# Results for volume per atom and maximum zone-centre phonon frequency without LO shift of crystals that contain phosphorus

This table contains 12 crystals that contain phosphorus. Their volume per atom and maximum zone-centre phonon frequency without LO shift were computed in UPET 0.3.1 with PET-OMat-S+D3(BJ). The mean atomic mass in the table is not a result of the calculations but follows from the formula.

| crystal | structure | volume per atom (Å³) | max. phonon at Γ, no LO shift (cm⁻¹) | mean atomic mass (u) |
|---|---|---|---|---|
| Ca2PI | P3m1 | 31.66 | 261 | 59.51 |
| In2PBr | Pmn2_1 | 28.92 | 273 | 85.13 |
| In2SbP | P3m1 | 30.22 | 286 | 95.59 |
| Ga2AsP | P3m1 | 21.54 | 347 | 61.34 |
| Ga2In3P5 | C2 | 23.23 | 365 | 63.88 |
| Cs2Cd3P2Se | P6/mmm | 54.32 | 417 | 93.00 |
| AlInP2 | R3m | 22.76 | 424 | 50.94 |
| Si2AsP | Cm | 20.86 | 531 | 40.52 |
| Ga6PN5 | P-6m2 | 17.09 | 775 | 43.28 |
| BiPN2Cl4 | Cm | 25.38 | 966 | 51.22 |
| GaBPN | P-6m2 | 15.72 | 972 | 31.38 |
| TaNb2PO10 | P-4 | 12.95 | 1016 | 39.84 |

Crystals with a higher maximum zone-centre phonon frequency without LO shift tend to have a lower mean atomic mass. Against the trend, a higher maximum zone-centre phonon frequency without LO shift is found for Cs2Cd3P2Se than for Ca2PI (417 cm⁻¹ and 261 cm⁻¹), whereas the mean atomic mass of Cs2Cd3P2Se is higher: 93.00 u, compared with 59.51 u. Averaged over the 3 crystals that contain nitrogen, the maximum zone-centre phonon frequency without LO shift is 904 cm⁻¹, while the remaining crystals average 436 cm⁻¹. The maximum zone-centre phonon frequency without LO shift is nearly the same for Cs2Cd3P2Se (417 cm⁻¹) and AlInP2 (424 cm⁻¹), but the mean atomic mass differs clearly: 93.00 u against 50.94 u.